This table gives calculated values of the bulk modulus, formation energy and volume per atom for 8 crystals that contain mercury. The calculations used PBEsol and were carried out in the unnamed plane-wave code.

```
crystal,structure,bulk modulus (GPa),formation energy (eV/atom),volume per atom (Å³)
MgHg3S3O,P3m1,64,-0.559,22.3
Ti4HgPbC2,P-6m2,140,-0.682,14.8
Zn2CdHgSe4,Pm,56,-0.500,25.3
Cd3Hg3Te3Se2S,Cm,46,-0.289,30.8
Hg5Te2Se2S,R3m,48,-0.158,30.3
TlAgHg2Te4,I-42m,41,-0.105,34.3
Zn3HgTe2Se2,P3m1,52,-0.389,26.6
Cd3Hg3Te3SeS2,Cm,47,-0.283,30.1
```

Among the crystals in the table, TlAgHg2Te4 has the largest volume per atom, at 34.3 Å³, and Ti4HgPbC2 has the smallest volume per atom, at 14.8 Å³. A larger volume per atom is, for the most part, accompanied by a lower bulk modulus. A counterexample is provided by Hg5Te2Se2S and Cd3Hg3Te3SeS2. With a volume per atom of 30.3 Å³, Hg5Te2Se2S exceeds the 30.1 Å³ of Cd3Hg3Te3SeS2 in this respect, yet its bulk modulus is higher: 48 GPa, as opposed to 47 GPa for Cd3Hg3Te3SeS2. Taken as a group, the 5 crystals that contain tellurium reach a mean volume per atom of 30.4 Å³. The mean for the rest of the table is 20.8 Å³.